# Calculated surface energy and mean nearest-neighbour distance of films with (100) faces

We calculated the surface energy and mean nearest-neighbour distance of 10 films with (100) faces with PBEsol, using Quantum ESPRESSO, and the results are collected in the following table.

```
crystal	crystal structure	film	surface energy (J/m²)	mean nearest-neighbour distance (Å)
Zr2CN(100)	P4/nmm	4.9 Å	3.375	2.24
Zr5CN4(100)	C2/m	14.0 Å	2.841	2.20
Nb4V2C3N3(100)	C2/m	9.1 Å	2.541	2.04
CoP(100)	Pnma	5.0 Å	2.456	2.16
Ti2Mo2CN(100)	I-4m2	8.4 Å	2.181	2.01
Al4N3F3(100)	C2	16.2 Å	1.861	1.86
Zr3Cu2Rh(100)	Cmmm	9.1 Å	1.739	2.68
PdPtSiGe(100)	Pmn2_1	7.1 Å	1.539	2.40
SiO2(100)	P2_1	8.7 Å	1.080	1.62
Cs2IF(100)	P4/mbm	8.7 Å	0.116	3.03
```

The highest surface energy in the table is that of Zr2CN(100), at 3.375 J/m², whereas Cs2IF(100), at 0.116 J/m², has the lowest. We find no systematic dependence of the mean nearest-neighbour distance on the surface energy among these crystals. For the 4 crystals that contain carbon, the mean surface energy amounts to 2.735 J/m². The remaining crystals average 1.465 J/m².